For 8 crystals of space group P-42m, the band gap and volume per atom were calculated with vdW-DF-cx using SIESTA 5.4.2, and the results are collected below.

| crystal | band gap (eV) | volume per atom (Å³) |
|---|---|---|
| Al2GaInN4 | 1.960 | 12.04 |
| LiTaCu2S4 | 1.867 | 22.47 |
| LiTaCu2Se4 | 1.476 | 24.61 |
| LiTaCu2Te4 | 0.923 | 28.08 |
| Mg3Sb2As2P2 | 0.000 | 27.41 |
| Ga4AsPN2 | 0.000 | 16.48 |
| Al4AsPN2 | 0.000 | 15.56 |
| In4AsPN2 | 0.000 | 21.31 |

The table shows no clear relation between volume per atom and band gap. Of all entries, LiTaCu2Te4 has the largest volume per atom, at 28.08 Å³, and Al2GaInN4 the smallest volume per atom, at 12.04 Å³.

Grouping the crystals by whether they contain nitrogen gives a mean volume per atom of 16.35 Å³ for the 4 that do and 25.64 Å³ for the others. The volume per atom increases steadily down the group: Al4AsPN2 15.56 Å³, Ga4AsPN2 16.48 Å³, In4AsPN2 21.31 Å³.